Below are calculated values for 13 crystals of space group P4/mmm. The table gives the density and mean nearest-neighbour distance, computed with PBE in Quantum ESPRESSO 7.5. The mean atomic mass column is not computed. It is fixed by the chemical formula.

\begin{tabular}{lrrr}
\hline
crystal & density (g/cm³) & mean nearest-neighbour distance (Å) & mean atomic mass (u) \\
\hline
InTlBi2 & 9.79 & 3.467 & 184.29 \\
MnPd & 9.05 & 2.717 & 80.68 \\
MgZnNiAu & 9.44 & 2.645 & 86.34 \\
LaYNi2Se6 & 6.31 & 2.558 & 81.90 \\
KLiF2 & 2.22 & 2.495 & 21.01 \\
MnFe2CoNi8 & 8.60 & 2.494 & 57.93 \\
ZrNbN2 & 7.70 & 2.253 & 53.04 \\
LiZr2SbO6 & 4.85 & 2.218 & 40.71 \\
Ba2TiNbO6 & 6.29 & 2.192 & 51.14 \\
TaInPb2O6 & 9.43 & 2.172 & 80.62 \\
ScTaSn2O6 & 6.85 & 2.149 & 55.93 \\
B2PN & 3.38 & 2.001 & 16.65 \\
GaH2F & 3.21 & 1.786 & 22.68 \\
\hline
\end{tabular}

Crystals with a higher mean atomic mass mostly have a higher density as well. Compare LaYNi2Se6 with MnFe2CoNi8. The mean atomic mass is 81.90 u for LaYNi2Se6 and 57.93 u for MnFe2CoNi8. The density is 6.31 g/cm³ for LaYNi2Se6 and 8.60 g/cm³ for MnFe2CoNi8, so it is lower for the crystal with the higher mean atomic mass.

LaYNi2Se6 has heavier atoms than MnFe2CoNi8, yet a lower density. Its atoms take up more room (21.5 Å³ against 11.2 Å³ per atom). That accounts for the lower density. A similar mean atomic mass does not mean a similar density. LaYNi2Se6 has 81.90 u and TaInPb2O6 has 80.62 u, but their densities are 6.31 g/cm³ and 9.43 g/cm³.